The table lists the band gap and mean nearest-neighbour distance of 10 crystals of four elements, which I calculated with HSE06 in VASP. The mean atomic mass is not a calculated result but follows from the formula.

```
crystal       structure  band gap (eV)  mean nearest-neighbour distance (Å)  mean atomic mass (u)
MgZnC2N4     I2_12_12_1           5.06                                 1.42                  21.2
Al4GaAsP4            Cm           2.19                                 2.37                  37.6
TaNb3Ga4O16          C2           4.82                                 1.92                  41.4
ZnAl4As4S           R3m           2.20                                 2.41                  50.5
Zn2GaAgS4          Aem2           1.89                                 2.32                  54.6
Ba2LuRuO6         Fm-3m           2.07                                 2.17                  64.7
Mg2Ge2SbAs3          C2           1.23                                 2.50                  67.5
GaInAsP            Pmm2           1.13                                 2.46                  72.6
RhIr3Sb4Se4          R3           1.64                                 2.56                 123.5
GaCuHg2Te4          I-4           0.56                                 2.66                 130.6
```

The largest band gap I found is that of MgZnC2N4 (5.06 eV). The smallest band gap is that of GaCuHg2Te4 (0.56 eV). Crystals with a larger band gap mostly have a lower mean atomic mass. Compared with Al4GaAsP4, TaNb3Ga4O16 has a larger band gap (4.82 eV against 2.19 eV) and still a mean atomic mass that is higher (41.4 u against 37.6 u).